# Point defects in crystals that contain copper, with computed maximum shift of a host atom and outward shift of the neighbours

The table below lists the maximum shift of a host atom and outward shift of the neighbours of 9 point defects in crystals that contain copper, as calculated with PBEsol in VASP.

| crystal | crystal structure | defect | max. shift of a host atom (Å) | mean outward shift of neighbours (Å) |
|---|---|---|---|---|
| Cu4SbAs | P4mm | Cu vacancy (next to 1 As, 4 Cu and 4 Sb), cell of 23 atoms | 0.06 | −0.02 |
| AlCu2Ag2 | I4mm | Al-on-Cu antisite (13-fold site), cell of 25 atoms | 0.07 | 0.01 |
| Al4CoCu | P4/mmm | Al-on-Cu antisite, cell of 24 atoms | 0.10 | 0.03 |
| Al2CuO4 | Imma | Cu vacancy, cell of 27 atoms | 0.16 | 0.09 |
| Cu2AuSn3 | P6_3/mmc | Au vacancy, cell of 35 atoms | 0.16 | −0.13 |
| Al2CuRu | Cmmm | Al-on-Ru antisite (next to 8 Al, 3 Cu and 3 Ru), cell of 32 atoms | 0.20 | 0.06 |
| TiAl4Cu | Cmmm | Al vacancy (site 3 of 5), cell of 23 atoms | 0.21 | −0.02 |
| ScGaCu2O4 | P-3m1 | O vacancy (next to 1 Cu), cell of 31 atoms | 0.33 | −0.33 |
| AlGaCu2Se4 | I-4 | Se vacancy, cell of 31 atoms | 0.70 | 0.08 |

No clear relation between the outward shift of the neighbours and the maximum shift of a host atom can be seen in this table. For the 6 crystals that contain aluminium, the outward shift of the neighbours averages 0.04 Å. The remaining crystals average −0.16 Å. The outward shift of the neighbours ranges from −0.33 Å for the O vacancy in ScGaCu2O4 to 0.09 Å for the Cu vacancy in Al2CuO4.